**Table of distance to the site's neighbours, maximum atomic spin moment and change in volume per atom for point defects in crystals that contain oxygen**

The distance to the site's neighbours, maximum atomic spin moment and change in volume per atom of 9 point defects in crystals that contain oxygen are tabulated below. I obtained them from calculations with PBEsol, carried out in VASP 6.6.1.

| crystal | crystal structure | defect | mean distance to neighbours (Å) | max. spin moment of an atom (μB) | change in volume (%) |
|---|---|---|---|---|---|
| Ga3InO6 | R3 | 16.7% Zn | 2.07 | 0.124 | 0.7 |
| SnSiO4 | P-42_1m | Nb-doped, cell of 24 atoms | 2.03 | 0.738 | -0.4 |
| CaMg4O5 | R-3m | 6.67% P | 2.41 | 0.305 | 7.0 |
| MgCoO2 | R-3m | 14.3% Bi | 2.30 | 2.450 | 7.0 |
| Mg2Zn3Cd3O8 | P3m1 | 16.7% Au | 2.22 | 0.467 | 1.2 |
| Ba2CoWO6 | Fm-3m | In-doped, cell of 40 atoms | 2.11 | 2.453 | 2.6 |
| NbNO | P2_1/c | 12.5% C | 2.13 | 0.204 | 0.6 |
| AlBiO3 | R3c | Hg-doped, cell of 40 atoms | 2.32 | 0.163 | 4.7 |
| MgZnO2 | Cm | Cu-doped, −1.5% biaxial strain in the (10-10) plane, cell of 36 atoms | 1.98 | 0.560 | 0.0 |

Of all entries, CaMg4O5 with 6.67% P shows the largest distance to the site's neighbours (2.41 Å), while Cu-doped MgZnO2 shows the smallest distance to the site's neighbours (1.98 Å). In general, a larger distance to the site's neighbours goes with a larger change in volume per atom in this set, with some exceptions. Not every crystal fits. Compared with Cu-doped MgZnO2, Nb-doped SnSiO4 has a larger distance to the site's neighbours (2.03 Å versus 1.98 Å) but a smaller change in volume per atom (-0.4 % versus 0.0 %).